Calculated surface energy and mean nearest-neighbour distance for films with (001) faces

Table of surface energy and mean nearest-neighbour distance for 15 films with (001) faces. The calculations were done in SevenNet 0.13.0 with SevenNet-l3i5.

| crystal | crystal structure | film | surface energy (J/m²) | mean nearest-neighbour distance (Å) |
|---|---|---|---|---|
| ZrTa2C3(001) | Immm | 14.5 Å | 2.96 | 2.21 |
| CuS2(001) | Pa-3 | 8.7 Å | 0.13 | 2.16 |
| VO2(001) | rutile | 5.7 Å | 1.07 | 1.84 |
| Ta3Si2Ge4(001) | C2 | 20.0 Å | 1.55 | 2.63 |
| PtSb2(001) | Pa-3 | 6.5 Å | 0.57 | 2.67 |
| MgF2(001) | Pa-3 | 9.9 Å | 0.70 | 1.98 |
| TiGeO4(001) | P-42_1m | 17.6 Å | 1.91 | 1.89 |
| Ga2O3(001) | C2/m | 17.1 Å | 0.98 | 1.87 |
| TaNO(001) | P2_1/c | 10.3 Å | 1.52 | 1.98 |
| NiB(001) | Cmcm | 8.9 Å | 1.98 | 1.93 |
| Hf2N2O(001) | C2/c | 9.6 Å | 1.38 | 2.04 |
| Mo(001) | bcc | 9.4 Å | 3.54 | 2.64 |
| La2O3(001) | P-3m1 | 6.0 Å | 0.63 | 2.43 |
| Ti3Sn2Sb2(001) | C2/m | 16.1 Å | 1.00 | 2.80 |
| TiO2(001) | I4_1/amd | 12.1 Å | 1.03 | 1.95 |

There is no obvious pattern linking mean nearest-neighbour distance to surface energy among these crystals. For Ta3Si2Ge4(001) and TaNO(001) the surface energy is close, 1.55 J/m² against 1.52 J/m². The mean nearest-neighbour distance is not: 2.63 Å against 1.98 Å. Mo(001) comes out with the highest surface energy, 3.54 J/m². The lowest surface energy belongs to CuS2(001), at 0.13 J/m².